The table contains 11 crystals that contain silicon together with their volume per atom and density, which were calculated with PBE in VASP 6.6.1. The mean atomic mass was not calculated in the runs. It was worked out from the chemical formula.

```
crystal,structure,volume per atom (Å³),density (g/cm³),mean atomic mass (u)
LuSi2Ge3,R32,20.9,5.9,74.84
CrSiS,P-6m2,14.9,4.2,37.38
W3Si2,P4/mmm,18.2,11.1,121.54
Mg3Si,I4/mmm,20.1,2.1,25.25
Ru4Si3,Im-3m,13.7,8.4,69.79
Co8Si15,R3m,13.3,4.9,38.81
Ga2SiS,I4/mmm,18.4,4.5,49.90
Ti5Si3,P6_3/mcm,15.5,4.3,40.45
HfTi2Si2,P-6m2,24.0,4.6,66.08
SiSn4,I4/m,26.2,6.4,100.58
SiGe,P6_3/mmc,21.4,3.9,50.36
```

Crystals with a higher density tended to have a higher mean atomic mass as well. The trend was broken by Co8Si15 and SiGe: although the density of Co8Si15 (4.9 g/cm³) was higher than that of SiGe (3.9 g/cm³), its mean atomic mass (38.81 u) was lower than that of SiGe (50.36 u). The volume per atom explained why SiGe was less dense than Co8Si15 despite its heavier atoms: it was 21.4 Å³ for SiGe against 13.3 Å³ for Co8Si15.